The table reports density of states near the Fermi level and Fermi velocity for 11 crystals that contain silicon. These values were not measured but calculated, with optB88-vdW in CP2K 2026.2. The geometries used here had been obtained beforehand by relaxation with r2SCAN. Unlike the other quantities, the mean atomic mass was not calculated but derived from the formula.

```
crystal                mean atomic mass (u)  DOS within 0.2 eV of the Fermi level (states/eV per atom)  mean Fermi velocity (×10⁵ m/s)
WSiGe (I4mm)                             95                                                      0.163                             4.8
PtSiPb (half-Heusler)                   143                                                      0.407                             8.2
MgIr2Si (Heusler)                       109                                                      0.463                             3.1
CdPtSi (half-Heusler)                   112                                                      0.431                             9.4
LiPtSi (half-Heusler)                    77                                                      0.441                             8.3
TaSiC2 (R3m)                             58                                                      0.380                             3.7
NiSi (Pmmn)                              43                                                      0.277                             5.9
HgPtSi (half-Heusler)                   141                                                      0.462                             8.4
ZrNbSiGe (Pmmm)                          71                                                      0.577                             5.3
ZnPtSi (half-Heusler)                    96                                                      0.392                            10.1
SiGe (NiAs type)                         50                                                      0.366                            11.2
```

For the crystals considered here, Fermi velocity and density of states near the Fermi level vary largely independently of each other. In the sequence ZnPtSi 10.1 ×10⁵ m/s, CdPtSi 9.4 ×10⁵ m/s, HgPtSi 8.4 ×10⁵ m/s, only one element changes, moving down its group, and the Fermi velocity decreases throughout.